## Results for crystals that contain oxygen: calculated mean nearest-neighbour distance and density

The table below lists the mean nearest-neighbour distance and density of 11 crystals that contain oxygen, calculated with PET-OMAD-S in UPET 0.3.1. Unlike the other columns, the mean atomic mass is not a result of the calculations but is obtained from the formula of each crystal. Whether all of these crystals can actually be made is not shown by calculations of this kind, and some of them exist only on paper.

| crystal | structure | mean nearest-neighbour distance (Å) | density (g/cm³) | mean atomic mass (u) |
|---|---|---|---|---|
| WSi2GeO8 | P3m1 | 1.6960 | 2.84 | 36.7 |
| SrCO3 | Pnma | 1.5287 | 3.47 | 29.5 |
| Sr2ZrO4 | I4/mmm | 2.1550 | 5.16 | 47.2 |
| KLaTi2O6 | Fm-3m | 2.1097 | 5.19 | 37.0 |
| Ba2SrTi3O9 | P4mm | 2.0760 | 5.80 | 43.3 |
| Sr3HfTiO7 | I4mm | 2.1196 | 6.10 | 50.1 |
| Ba3Zr2O7 | I4/mmm | 2.2516 | 6.18 | 58.9 |
| MgCdSn2O6 | R3 | 2.0696 | 6.44 | 47.0 |
| WO3 | P4/ncc | 1.8330 | 7.04 | 58.0 |
| LiAg3O2 | Ibam | 2.0550 | 7.36 | 60.4 |
| Hf2GeO6 | Immm | 2.1025 | 9.59 | 58.4 |

Of all entries, Hf2GeO6 has the highest density and WSi2GeO8 the lowest density, at 9.59 g/cm³ and 2.84 g/cm³ respectively. On the whole, a higher density is accompanied by a higher mean atomic mass. An exception is Ba2SrTi3O9. Its density (5.80 g/cm³) is higher than that of Sr2ZrO4 (5.16 g/cm³), yet its mean atomic mass, 43.3 u, is lower than the 47.2 u of Sr2ZrO4. The heavier atoms of Sr2ZrO4 are offset by the volume they occupy, 15.2 Å³ per atom against 12.4 Å³ for Ba2SrTi3O9. For this reason Sr2ZrO4 is the less dense crystal.